This table gives the bulk modulus and volume per atom of 13 crystals that contain arsenic. All values were calculated with PET-OMAD-S using UPET. Whether all of these crystals can be prepared is not something these calculations show. Several exist only as hypothetical structures.

```
crystal                bulk modulus (GPa)  volume per atom (Å³)
In7SbAs6 (I-4m2)                    50.39                29.121
Al3GaIn5Sb3As6 (P31m)               52.98                27.755
AlGa2InSb2As2 (Pm)                  53.59                26.965
Al3In2SbAs4 (Cm)                    57.67                26.058
Na3AsSe4 (I-43m)                    23.31                24.231
Mg6BiAs3 (Cm)                       45.49                22.841
Al4Ga3InAs2P6 (Cm)                  75.13                21.522
Ga7As3P4 (Cm)                       71.60                21.168
Ga4BAs5 (R3m)                       73.33                20.813
Ga5AsP4 (R3m)                       75.43                20.599
Al2SbAs (P-3m1)                     71.14                20.448
Ga6As4PN (Cm)                       74.91                20.056
Cu5PdAs2P2 (Fmm2)                   96.02                16.147
```

The volume per atom and the bulk modulus mostly move in opposite directions in this table: a larger volume per atom usually goes with a lower bulk modulus. For Al4Ga3InAs2P6 and Al2SbAs, the trend is reversed: Al4Ga3InAs2P6 has the larger volume per atom of the two (21.522 Å³ and 20.448 Å³), but the bulk modulus of Al4Ga3InAs2P6 (75.13 GPa) is higher than that of Al2SbAs (71.14 GPa). In this set, the bulk modulus is highest for Cu5PdAs2P2 and lowest for Na3AsSe4. Of the crystals in the table, 5 contain phosphorus. Their mean bulk modulus is 78.62 GPa, while that of the others is 53.49 GPa.